For 7 films with (100) faces, the table gives the work function and density of states near the Fermi level, all calculated in SIESTA at the PW91 level. These calculations start from structures that were relaxed with PBE beforehand.

```
crystal          crystal structure    film  work function (eV)  DOS within 0.2 eV of the Fermi level (states/eV per atom)
La2NiS4(100)                I4/mmm  11.7 Å                 4.9                                                        0.6
NiPdGe2(100)                Pmn2_1   3.6 Å                 4.8                                                        0.6
Cu2AuSn(100)                  Ama2   4.4 Å                 4.5                                                        0.4
CoNi2Si6(100)               I4/mmm   3.8 Å                 4.4                                                        0.4
ZrPtSi2(100)                Pmn2_1   4.1 Å                 4.4                                                        0.5
ZrPtGe2(100)                Pmn2_1   6.2 Å                 4.2                                                        0.5
Na4PdPtAs4(100)               C2/m  13.6 Å                 2.2                                                        0.1
```

On the whole, a larger work function goes along with a higher density of states near the Fermi level in this table. Cu2AuSn(100) and ZrPtGe2(100) go against the trend. With 4.5 eV against 4.2 eV, Cu2AuSn(100) has the larger work function, yet its density of states near the Fermi level of 0.4 states/eV per atom is lower than the 0.5 states/eV per atom of ZrPtGe2(100).